## Computed elastic constant C33 and volume per atom of crystals that contain tungsten

The table below lists the elastic constant C33 and volume per atom of 9 crystals that contain tungsten, calculated with SevenNet-0 in SevenNet 0.13.0. The calculations say nothing about whether each of these crystals can be made. Some of them have so far existed only on paper.

```
crystal             C33 (GPa)  volume per atom (Å³)
Ti2CrWN4 (P-3m1)        587.3                 9.633
TaWCN (P-6m2)           633.1                11.004
ZrHf3WMoN6 (R3)         600.7                11.233
TiWN (P3m1)             535.7                11.945
Co3W3Si2Ge (P-62m)      275.1                13.051
CoW (WC type)           541.2                13.359
NaNbWO6 (R3)            170.6                13.392
WO3 (P4/nmm)            248.5                14.450
TaW2Mo2 (I4/mmm)        283.2                16.581
```

If you compare the elastic constant C33 and the volume per atom column, you will see that a higher elastic constant C33 mostly goes with a smaller volume per atom. TaW2Mo2 and NaNbWO6 go against this tendency. The elastic constant C33 is 283.2 GPa for TaW2Mo2 and 170.6 GPa for NaNbWO6, so it is higher for TaW2Mo2, but the volume per atom of TaW2Mo2 is larger: 16.581 Å³ compared with 13.392 Å³. Among the crystals in the table, 4 contain nitrogen. Their mean volume per atom is 10.954 Å³, compared with 14.167 Å³ for all others. With 16.581 Å³, the volume per atom of TaW2Mo2 is the largest in this table. The volume per atom of Ti2CrWN4, 9.633 Å³, is the smallest.